## Density, band gap and lattice parameter a across crystals with the cubic perovskite structure

The density, band gap and lattice parameter a below were calculated for 10 crystals with the cubic perovskite structure with LDA, using Quantum ESPRESSO.

| crystal | density (g/cm³) | band gap (eV) | a (Å) |
|---|---|---|---|
| CsPbBr3 | 4.998 | 1.174 | 5.78 |
| BaTaO3 | 9.176 | 0.000 | 4.05 |
| NbPbO3 | 8.978 | 0.000 | 4.01 |
| HfPbS3 | 6.964 | 0.500 | 4.86 |
| TiSnO3 | 6.178 | 0.963 | 3.86 |
| LaFeO3 | 7.538 | 0.000 | 3.77 |
| CsTaO3 | 8.965 | 1.765 | 4.06 |
| SrZrO3 | 5.477 | 3.322 | 4.10 |
| LaAlS3 | 4.505 | 0.000 | 4.59 |
| SiPbO3 | 9.493 | 1.891 | 3.67 |

Of all entries, CsPbBr3 has the largest lattice parameter a (5.78 Å) and SiPbO3 the smallest lattice parameter a (3.67 Å). A higher density tends to go with a smaller lattice parameter a. BaTaO3 goes against this: its density is higher than that of LaFeO3 (9.176 g/cm³ against 7.538 g/cm³), yet its lattice parameter a is larger (4.05 Å against 3.77 Å). Mean lattice parameter a: 3.93 Å for the 7 crystals that contain oxygen, 5.08 Å for the others.